Overview of maximum gap near the Fermi level, maximum atomic spin moment, outward shift of the neighbours and maximum shift of a host atom for tantalum vacancies

The table below lists the maximum gap near the Fermi level, maximum atomic spin moment, outward shift of the neighbours and maximum shift of a host atom of 10 tantalum vacancies, all calculated with PBEsol in the unnamed code.

| crystal | crystal structure | defect | max. gap near the Fermi level (eV) | max. spin moment of an atom (μB) | mean outward shift of neighbours (Å) | max. shift of a host atom (Å) |
|---|---|---|---|---|---|---|
| Li3TaO4 | Pmn2_1 | Ta vacancy, cell of 31 atoms | 2.5 | 0.3 | −0.539 | 1.716 |
| LaYTa2O8 | C2 | Ta vacancy (site 1 of 2), cell of 23 atoms | 3.0 | 0.3 | −0.508 | 1.841 |
| SrTa2O6 | P4/mmm | Ta vacancy, cell of 35 atoms | 1.4 | 0.3 | −0.282 | 1.525 |
| KTaO3 | cubic perovskite | Ta vacancy, cell of 39 atoms | 1.7 | 0.5 | 0.098 | 0.127 |
| LiTa2AgO6 | R3 | Ta vacancy (site 2 of 2), cell of 39 atoms | 1.9 | 0.3 | 0.137 | 1.176 |
| TaAlO4 | P2/c | Ta vacancy, cell of 23 atoms | 3.2 | 0.7 | 0.142 | 0.312 |
| Ba2TaAlO6 | Fm-3m | Ta vacancy, cell of 39 atoms | 3.5 | 0.4 | 0.165 | 0.165 |
| MgTa2O6 | Pmn2_1 | Ta vacancy, cell of 35 atoms | 2.7 | 0.9 | 0.174 | 0.689 |
| ScZrTaO6 | P4_2nm | Ta vacancy, cell of 35 atoms | 2.2 | 1.0 | 0.310 | 0.852 |
| NaLiTaNbO6 | R3 | Ta vacancy, cell of 39 atoms | 2.8 | 0.9 | 0.374 | 0.486 |

In terms of outward shift of the neighbours, the Ta vacancy in Li3TaO4 sits at the low end with −0.539 Å and the Ta vacancy in NaLiTaNbO6 at the high end with 0.374 Å. On the whole, the outward shift of the neighbours and the maximum atomic spin moment go up together: a larger outward shift of the neighbours tends to come with a larger maximum atomic spin moment. The Ta vacancy in LiTa2AgO6 and the Ta vacancy in KTaO3 do not follow this. The outward shift of the neighbours of the Ta vacancy in LiTa2AgO6 is larger (0.137 Å versus 0.098 Å), but its maximum atomic spin moment of 0.3 μB is smaller than the 0.5 μB of the Ta vacancy in KTaO3.